Crystals of space group Cmc2_1: calculated band gap and density

Each of the 13 crystals of space group Cmc2_1 in the table was calculated with HSE06 in VASP 6.6.1, and the columns give the resulting band gap and density.

```
crystal	band gap (eV)	density (g/cm³)
BaCaSnO4	4.253	5.663
Mg2PN3	5.131	3.145
Si3GeC2	1.861	3.822
BaSrSnO4	4.444	6.188
K2S3	2.491	2.066
CdHg2Se3	0.460	7.081
Zn3TeS2	2.850	4.743
Si2N2O	6.618	2.801
LaTaO4	4.967	7.765
BaSnPbO4	4.085	7.714
Ag2GeS3	1.776	4.705
Si3Ge2C	1.484	4.007
Ga4SbAs3	0.878	5.341
```

The density does not follow the band gap in any clear way here. The highest density in the table belongs to LaTaO4 (7.765 g/cm³), the lowest to K2S3 (2.066 g/cm³).

Some of these crystals exist only on paper, and calculations of this kind do not establish whether all of them can be made.